Calculations with BLYP+D3 in VASP 6.6.1 supplied the density and volume per atom shown below for 13 crystals of two elements. Mean atomic masses are derived from the formulae, not from the calculations.

```json
[
  {"crystal": "LiF", "structure": "rock salt", "mean atomic mass (u)": 12.97, "density (g/cm³)": 2.82, "volume per atom (Å³)": 7.6},
  {"crystal": "TlF", "structure": "Fmmm", "mean atomic mass (u)": 111.69, "density (g/cm³)": 6.65, "volume per atom (Å³)": 27.9},
  {"crystal": "CdO", "structure": "rock salt", "mean atomic mass (u)": 64.20, "density (g/cm³)": 7.60, "volume per atom (Å³)": 14.0},
  {"crystal": "ScF3", "structure": "ReO3 type", "mean atomic mass (u)": 25.49, "density (g/cm³)": 2.51, "volume per atom (Å³)": 16.9},
  {"crystal": "ZnS", "structure": "wurtzite", "mean atomic mass (u)": 48.72, "density (g/cm³)": 4.08, "volume per atom (Å³)": 19.8},
  {"crystal": "LaTe", "structure": "rock salt", "mean atomic mass (u)": 133.25, "density (g/cm³)": 6.36, "volume per atom (Å³)": 34.8},
  {"crystal": "SiC", "structure": "P6_3mc", "mean atomic mass (u)": 20.05, "density (g/cm³)": 3.15, "volume per atom (Å³)": 10.6},
  {"crystal": "WC", "structure": "WC type", "mean atomic mass (u)": 97.93, "density (g/cm³)": 15.23, "volume per atom (Å³)": 10.7},
  {"crystal": "SiC", "structure": "zinc blende", "mean atomic mass (u)": 20.05, "density (g/cm³)": 3.14, "volume per atom (Å³)": 10.6},
  {"crystal": "ZrO2", "structure": "P4_2/nmc", "mean atomic mass (u)": 41.07, "density (g/cm³)": 5.88, "volume per atom (Å³)": 11.6},
  {"crystal": "TiS3", "structure": "P2_1/m", "mean atomic mass (u)": 36.01, "density (g/cm³)": 3.08, "volume per atom (Å³)": 19.4},
  {"crystal": "InTe", "structure": "rock salt", "mean atomic mass (u)": 121.21, "density (g/cm³)": 6.15, "volume per atom (Å³)": 32.7},
  {"crystal": "Li2Se", "structure": "antifluorite", "mean atomic mass (u)": 30.95, "density (g/cm³)": 3.11, "volume per atom (Å³)": 16.5}
]
```

The volume per atom ranges from 7.6 Å³ for LiF to 34.8 Å³ for LaTe. Crystals with a higher mean atomic mass tend to have a larger volume per atom as well, although the relation is not strict. One exception is WC: its mean atomic mass of 97.93 u is higher than the 25.49 u of ScF3, but its volume per atom, 10.7 Å³, is smaller than that of ScF3, 16.9 Å³. CdO and TiS3 also depart from the tendency: CdO has the higher mean atomic mass (64.20 u against 36.01 u), yet its volume per atom of 14.0 Å³ is smaller than the 19.4 Å³ of TiS3. A mean volume per atom of 10.6 Å³ is found for the 3 crystals that contain carbon, and one of 20.1 Å³ for the remainder.